The 9 point defects in crystals that contain sulfur in the table below are compared by their defect formation energy, maximum shift of a host atom and outward shift of the neighbours. Every entry is a calculated value, obtained with PBE+D3(BJ) as implemented in VASP 6.6.1.

```
crystal    crystal structure                                                       defect  defect formation energy (eV)  max. shift of a host atom (Å)  mean outward shift of neighbours (Å)
ZrSnSe2S2                 Pm  Sn-on-Se antisite (next to 2 Sn and 1 Zr), cell of 24 atoms                         0.554                          0.421                                  0.11
Zr2SeS3                 P3m1                                 Se vacancy, cell of 23 atoms                         3.337                          0.059                                  0.05
In4TeSe2S               P3m1            Se-on-In antisite (site 3 of 4), cell of 32 atoms                         1.240                          1.552                                  0.22
NbW3Se4S4               P3m1             Nb-on-W antisite (site 2 of 3), cell of 36 atoms                        -0.801                          0.044                                  0.03
HfSnS4                 P-3m1            Sn-on-S antisite (next to 3 Sn), cell of 24 atoms                         2.004                          0.137                                  0.05
ZrHf2SeS5               P3m1            Zr-on-Hf antisite (next to 6 S), cell of 36 atoms                         0.103                          0.018                                  0.02
NbWSeS3                 P3m1                            S-on-W antisite, cell of 24 atoms                         5.253                          0.140                                  0.07
WMoTe2S2               P-6m2                           Mo-on-W antisite, cell of 24 atoms                        -0.229                          0.008                                  0.00
TaWSeS3                 P3m1                           S-on-Se antisite, cell of 24 atoms                        -0.549                          0.023                                 -0.02
```

Read row by row, the table suggests that the maximum shift of a host atom mostly follows the outward shift of the neighbours upward. The tendency does not hold everywhere. For the Zr-on-Hf antisite in ZrHf2SeS5, the outward shift of the neighbours is 0.02 Å, above the -0.02 Å of the S-on-Se antisite in TaWSeS3, but the maximum shift of a host atom of the Zr-on-Hf antisite in ZrHf2SeS5, 0.018 Å, is smaller than that of the S-on-Se antisite in TaWSeS3, 0.023 Å. Of all the entries, the Se-on-In antisite in In4TeSe2S shows the largest outward shift of the neighbours and the S-on-Se antisite in TaWSeS3 the smallest: 0.22 Å against -0.02 Å. The 4 crystals that contain tungsten have a mean outward shift of the neighbours of 0.02 Å, the others one of 0.09 Å.